Band gaps in crystals of three elements

Calculations with G0W0@PBEsol in VASP gave the band gaps of 13 crystals of three elements. The table shows the results. A separate relaxation with r2SCAN+rVV10 gave the crystal structures used here. The mean atomic mass is set by the formula of each crystal. The calculations do not affect it.

```
crystal	structure	band gap (eV)	mean atomic mass (u)
Ge2OF2	C2/m	4.65	40
AlBN2	Pmm2	4.05	16
HfSnO3	R-3	3.50	69
W2MoS6	P3m1	1.46	73
W2MoO6	P3m1	1.14	62
Ge3PbS4	Pm	1.01	69
Ge4TeSe3	P2_1/m	0.91	82
Ge3PbSe4	Pm	0.85	93
Ge2Bi2Te5	P-3m1	0.85	133
Sn4Se3S	Pm	0.84	93
Pb2TeSe	Pmn2_1	0.84	155
InGeTe3	P-31m	0.81	114
SnPbTe2	Amm2	0.34	145
```

- The smallest band gap belongs to SnPbTe2 (0.34 eV). The largest belongs to Ge2OF2 (4.65 eV).
- The mean atomic mass and the band gap tend to move in opposite directions. A higher mean atomic mass usually goes with a smaller band gap.
- An exception is Ge2Bi2Te5. Its mean atomic mass of 133 u is higher than the 93 u of Sn4Se3S. Its band gap of 0.85 eV is larger than the 0.84 eV of Sn4Se3S.